The table below lists the gap between filled and empty levels and defect formation energy of 13 point defects in crystals that contain magnesium, all calculated with r2SCAN in the unnamed plane-wave code.

```
crystal      crystal structure                                               defect  gap between filled and empty levels (eV)  defect formation energy (eV)
MgS                       P3m1     S-on-Mg antisite (site 7 of 8), cell of 64 atoms                                     1.189                           8.9
Mg2ZnHgO4                 Amm2                         Zn vacancy, cell of 31 atoms                                     0.158                           5.9
MgO                   wurtzite                    Cu interstitial, cell of 49 atoms                                     0.000                           5.6
MgVO2                     C2/m                    Li interstitial, cell of 33 atoms                                     0.000                           5.3
MgZnO2                    P3m1  O vacancy (next to 1 Mg and 3 Zn), cell of 31 atoms                                     2.043                           4.8
MgCdSe2                   P3m1                  Se-on-Mg antisite, cell of 36 atoms                                     1.376                           4.7
Mg3ZnO4                   Cmmm    Zn-on-Mg antisite (site 2 of 2), cell of 32 atoms                                     3.957                           2.9
Mg3AlGaO6                  R3m                    Al interstitial, cell of 45 atoms                                     0.000                           2.6
Mg4ZrHfO8                 C2/m    Hf-on-Mg antisite (4-fold site), cell of 28 atoms                                     0.321                           2.3
Mg2SnPbSe4                Pmm2    Sn-on-Mg antisite (site 1 of 2), cell of 32 atoms                                     0.557                           2.1
Mg2Zn3TeSe4                R3m    Te-on-Se antisite (site 4 of 4), cell of 40 atoms                                     1.196                           1.1
MgZnCdO3                    Cm                     H interstitial, cell of 37 atoms                                     0.000                           0.9
Mg2ZnO3                  P-3m1                  Mg-on-Zn antisite, cell of 48 atoms                                     3.910                          -2.9
```

The values of defect formation energy span the interval between the Mg-on-Zn antisite in Mg2ZnO3, at -2.9 eV, and the S-on-Mg antisite in MgS, at 8.9 eV. Sorting the crystals by defect formation energy reveals no consistent pattern in their gap between filled and empty levels.

The defects are neutral, and their energies refer to atoms exchanged with the pure elements.